# Elastic constant C11, transverse speed of sound, bulk modulus and elastic constant C44 in a set of crystals that contain cadmium

We list 9 crystals that contain cadmium in the table below. Each row shows the elastic constant C11, transverse speed of sound, bulk modulus and elastic constant C44 of one crystal. These values were computed with PET-OMat-S in UPET.

```
crystal        structure  C11 (GPa)  transverse speed of sound (km/s)  bulk modulus (GPa)  C44 (GPa)
Cd3Mo         Cu3Au type      157.2                               2.4                 115         80
AlCd2AgO4          I-42m      127.4                               2.0                 100         32
MgZn3Cd2O6          P3m1      150.5                               2.5                 108         30
CdS          zinc blende       67.6                               2.0                  54         27
Na5Cd2As3         I4/mmm       61.2                               2.2                  30         20
MgZn2CdS4           P3m1       89.8                               2.5                  60         19
K5Cd2As3          I4/mmm       33.3                               1.9                  21         13
MgCd5Te4Se2         P3m1       55.4                               1.6                  37         12
Cd2TeS               R3m       63.5                               1.5                  41          9
```

In most cases, the crystal with the higher elastic constant C11 also has the higher transverse speed of sound. Cd2TeS and K5Cd2As3 go against this tendency. The elastic constant C11 of Cd2TeS is higher, at 63.5 GPa against 33.3 GPa. Yet its transverse speed of sound is lower, at 1.5 km/s against 1.9 km/s.